For this table we took 12 films with (111) faces and ran PBE calculations in GPAW to get their density of states near the Fermi level and surface energy.

| crystal | crystal structure | film | DOS within 0.2 eV of the Fermi level (states/eV per atom) | surface energy (J/m²) |
|---|---|---|---|---|
| LuH2(111) | fluorite | 14.5 Å | 0.2 | 0.86 |
| LiAl3(111) | Cu3Au type | 14.0 Å | 0.4 | 0.78 |
| PtSn2(111) | fluorite | 11.3 Å | 0.4 | 0.48 |
| TeS3(111) | Im-3m | 6.4 Å | 0.8 | 0.07 |
| NbZn3(111) | Cu3Au type | 6.8 Å | 1.0 | 1.86 |
| PdSe2(111) | Pa-3 | 3.6 Å | 1.0 | 0.58 |
| LiPd3(111) | Cu3Au type | 4.5 Å | 1.1 | 1.18 |
| VAg3(111) | Cu3Au type | 4.8 Å | 1.1 | 0.92 |
| Zr3Al(111) | Cu3Au type | 10.1 Å | 1.5 | 1.71 |
| Ti3Ag(111) | Cu3Au type | 4.7 Å | 1.6 | 1.64 |
| Ru(111) | fcc | 8.8 Å | 1.7 | 2.43 |
| Ni3Pt(111) | Cu3Au type | 6.3 Å | 1.8 | 1.79 |

As a tendency rather than a strict rule, the crystals with the higher surface energies also had the higher densities of states near the Fermi level. LuH2(111) and TeS3(111) were among the cases that broke the trend. With 0.86 J/m², LuH2(111) had a surface energy that was higher than the 0.07 J/m² of TeS3(111), and still its density of states near the Fermi level of 0.2 states/eV per atom was lower than the 0.8 states/eV per atom of TeS3(111). The highest density of states near the Fermi level in the table belonged to Ni3Pt(111) (1.8 states/eV per atom), and the lowest density of states near the Fermi level belonged to LuH2(111) (0.2 states/eV per atom).